The table covers 9 point defects in crystals that contain silver. Its columns give the density of states near the Fermi level and defect formation energy, computed with PBEsol in Quantum ESPRESSO.

```
crystal	crystal structure	defect	DOS within 0.4 eV of the Fermi level (states/eV per atom)	defect formation energy (eV)
Ag3AsO4	P-43n	Xe interstitial, cell of 33 atoms	0.2	3.469
Al5Ag3	Amm2	Al-on-Ag antisite (next to 4 Ag and 8 Al), cell of 32 atoms	0.3	0.026
AgPd2Sn2	P3m1	Pd vacancy (next to 3 Ag, 3 Pd and 5 Sn), cell of 29 atoms	0.3	0.843
Ag3Au	P-6m2	Au-on-Ag antisite (next to 12 Ag), cell of 36 atoms	0.3	-0.106
LiYAgP2	Pmmm	N interstitial, cell of 31 atoms	0.3	0.874
GaAgO2	R-3m	O vacancy, cell of 27 atoms	0.0	3.749
SrAg4SbAs	R3m	Sr vacancy, cell of 27 atoms	0.2	3.308
Ag	fcc	Ag vacancy, cell of 26 atoms	0.2	0.869
Al5Ag2	R-3m	N interstitial, cell of 29 atoms	0.3	-0.881
```

Here density of states near the Fermi level and defect formation energy mostly move in opposite directions. A higher density of states near the Fermi level usually comes with a lower defect formation energy. Compare the N interstitial in LiYAgP2 and the Ag vacancy in Ag. The N interstitial in LiYAgP2 has the higher density of states near the Fermi level, 0.3 states/eV per atom against 0.2 states/eV per atom. But its defect formation energy, 0.874 eV, is higher than the 0.869 eV of the Ag vacancy in Ag. The defect formation energy ranges from -0.881 eV for the N interstitial in Al5Ag2 to 3.749 eV for the O vacancy in GaAgO2.

Each defect carries no charge. The energies assume atoms are exchanged with the pure elements.